The table below lists the calculated band gap and formation energy of 11 crystals that contain lithium, obtained with revPBE+D3(BJ) in CP2K.

```
crystal	structure	band gap (eV)	formation energy (eV/atom)
Cs2LiInI6	P4/mmm	0.00	-1.42
Cs2LiAsBr6	P4/mmm	0.00	-1.43
Li3InSe2	Cmme	0.00	-0.61
Cs2LiBiBr6	P4/mmm	0.38	-1.55
LiGaSe2	Ima2	0.46	-0.85
K5LiSe3	P-62m	1.56	-1.04
Cs2Li2Br3Cl	P4mm	4.48	-1.97
CsLiBrCl	P4/nmm	4.50	-2.01
CsLiBr2	P4/nmm	4.52	-1.94
Cs2Li2BrCl3	P-4m2	4.96	-2.05
CsLiCl2	P4/nmm	5.46	-2.09
```

The formation energy and the band gap tend to run counter to each other, with a higher formation energy generally accompanied by a smaller band gap. LiGaSe2 does not fit this tendency: its formation energy is higher than that of Cs2LiAsBr6 (-0.85 eV/atom against -1.43 eV/atom), yet its band gap is larger (0.46 eV against 0.00 eV).

As with any such study, the calculations do not show which of these crystals can be made, and some of them have only ever existed on paper.